**Crystals that contain phosphorus: calculated minimum direct gaps**

Consider the 12 crystals that contain phosphorus in the table below, whose minimum direct gaps have been obtained from PBE calculations run in SIESTA. The calculations were done on structures relaxed beforehand with a separate method, LDA. Only the mean atomic mass does not stem from the calculations, since the formula already determines it.

```
crystal            mean atomic mass (u)  minimum direct gap (eV)
GaB2PN2 (P3m1)                       25                      1.4
Al4Sb2AsP (Ama2)                     57                      1.0
Ga2AsP (R3m)                         61                      1.3
K5AuAsP (P6_3mc)                     62                      0.8
Ga5As4P (I-4)                        68                      1.2
K5AuSbP (P6_3mc)                     68                      0.9
InP (wurtzite)                       73                      1.0
AlIn4As2P3 (R3m)                     73                      0.8
Al3Ga3Sb5P (P3m1)                    77                      0.2
Ga4Sb2AsP (Ama2)                     79                      0.2
K5AuBiP (P6_3mc)                     79                      0.6
In5As4P (I-4)                        90                      0.2
```

No steady trend in the minimum direct gap appears in the series K5AuAsP 0.8 eV, K5AuSbP 0.9 eV, K5AuBiP 0.6 eV, even though only one element descends its group of the periodic table. As a rule, though not without exceptions, a higher mean atomic mass goes together with a smaller minimum direct gap in this table. One exception is InP compared with K5AuAsP. Its mean atomic mass of 73 u exceeds the 62 u of K5AuAsP, while its minimum direct gap of 1.0 eV is larger than the 0.8 eV of K5AuAsP. Compare Ga2AsP and K5AuAsP. Their mean atomic mass is almost equal (61 u and 62 u), while the minimum direct gap is 1.3 eV for the first and 0.8 eV for the second.